# Crystals with the zinc-blende structure that contain selenium compared by lattice parameter a and band gap

Here we compare 6 crystals with the zinc-blende structure that contain selenium. We calculate their lattice parameter a and band gap with PBE, using CP2K 2026.2. The formula fixes the mean atomic mass, so no calculation enters it.

| crystal | a (Å) | band gap (eV) | mean atomic mass (u) |
|---|---|---|---|
| GeSe | 6.355 | 0.00 | 75.8 |
| CuSe | 5.519 | 0.00 | 71.3 |
| HgSe | 6.286 | 0.00 | 139.8 |
| CdSe | 6.215 | 0.47 | 95.7 |
| PbSe | 6.917 | 0.55 | 143.1 |
| MgSe | 6.000 | 2.48 | 51.6 |

The mean atomic mass and the lattice parameter a mostly go up together in this table. The tendency fails for CuSe against MgSe: the mean atomic mass of CuSe is higher (71.3 u versus 51.6 u), and still its lattice parameter a is smaller (5.519 Å versus 6.000 Å).